**Calculated bulk modulus, maximum zone-centre phonon frequency without LO shift and mean nearest-neighbour distance of crystals of space group Pm that contain antimony**

Given: the bulk modulus, maximum zone-centre phonon frequency without LO shift and mean nearest-neighbour distance of 20 crystals of space group Pm that contain antimony, as calculated with PET-MAD-S 1.6 in UPET.

\begin{tabular}{lrrr}
\hline
crystal & bulk modulus (GPa) & max. phonon at Γ, no LO shift (cm⁻¹) & mean nearest-neighbour distance (Å) \\
\hline
Bi2Sb2Te5Se & 22.4 & 172.22 & 3.005 \\
Al2GaInSb4 & 47.9 & 314.35 & 2.683 \\
In8Sb3As5 & 50.0 & 213.71 & 2.675 \\
Ga3InSb4 & 46.1 & 214.46 & 2.675 \\
In6Sb3As2P & 49.8 & 292.46 & 2.663 \\
In6SbAs5 & 52.7 & 214.23 & 2.652 \\
Ga3In3Sb5P & 47.9 & 299.86 & 2.626 \\
Ga2In2Sb3As & 47.6 & 221.57 & 2.606 \\
In8Sb3P5 & 54.6 & 317.03 & 2.604 \\
Y2GaBSb4 & 54.1 & 526.12 & 2.566 \\
Al5Ga2InSb2As6 & 60.9 & 363.51 & 2.493 \\
Ga6Sb3AsP2 & 58.9 & 335.08 & 2.472 \\
Ga4SbAs2P & 62.1 & 334.17 & 2.441 \\
Ga8Sb2As3P3 & 63.9 & 360.45 & 2.423 \\
InB3Sb4 & 73.6 & 573.76 & 2.343 \\
Zr2SbAs3S12 & 15.6 & 460.61 & 2.240 \\
AlGa3In4SbN7 & 135.1 & 705.18 & 2.036 \\
Al2Ga2SbN3 & 75.2 & 799.64 & 1.972 \\
Al2Ga4SbN5 & 133.1 & 750.20 & 1.969 \\
TaSbO5 & 194.0 & 884.12 & 1.920 \\
\hline
\end{tabular}

Crystals with a larger mean nearest-neighbour distance mostly have a lower bulk modulus. In6SbAs5 breaks this tendency: its mean nearest-neighbour distance is larger than that of Zr2SbAs3S12 (2.652 Å against 2.240 Å), yet its bulk modulus is higher (52.7 GPa against 15.6 GPa). The bulk modulus ranges from 15.6 GPa for Zr2SbAs3S12 to 194.0 GPa for TaSbO5. Calculations of this kind do not establish that all these crystals can be made, and some are known only on paper.